Calculated mean nearest-neighbour distance, work function and surface energy of 12 films that contain titanium are given below. Method: PBE. Program: GPAW.

| crystal | crystal structure | film | mean nearest-neighbour distance (Å) | work function (eV) | surface energy (J/m²) |
|---|---|---|---|---|---|
| TiTa2C3(001) | Immm | 14.1 Å | 2.1761 | 4.01 | 3.6 |
| TiW(100) | P2_1/m | 8.2 Å | 2.6440 | 3.55 | 2.5 |
| TiMo(100) | Cmmm | 7.9 Å | 2.6035 | 3.63 | 2.4 |
| TiNbSi2(100) | Immm | 7.2 Å | 2.5753 | 3.97 | 1.9 |
| Ti4PdSi(11-20) | P-6m2 | 4.5 Å | 2.6102 | 3.96 | 1.8 |
| TiVSi3Ge(100) | C2 | 8.3 Å | 2.5078 | 4.29 | 1.7 |
| TiTaSi2Ge2(100) | C2 | 6.5 Å | 2.5963 | 4.28 | 1.7 |
| Ti3Pt3SiGe2(100) | I-4m2 | 4.2 Å | 2.4883 | 4.41 | 1.6 |
| TiSiGe(001) | P2/c | 12.1 Å | 2.5520 | 4.65 | 1.6 |
| HfTiSi2Ge2(110) | F222 | 6.6 Å | 2.5132 | 4.57 | 1.5 |
| TiPtSi2(010) | Pmc2_1 | 6.6 Å | 2.4632 | 4.81 | 1.5 |
| Ti3Se4(0001) | P6_3/m | 3.6 Å | 2.4646 | 4.65 | 0.4 |

Crystals with a larger mean nearest-neighbour distance mostly have a smaller work function. TiSiGe(001) and TiTa2C3(001) depart from this. The mean nearest-neighbour distance of TiSiGe(001) is larger (2.5520 Å against 2.1761 Å), but its work function is larger (4.65 eV against 4.01 eV). Of the crystals listed, TiW(100) has the largest mean nearest-neighbour distance and TiTa2C3(001) the smallest.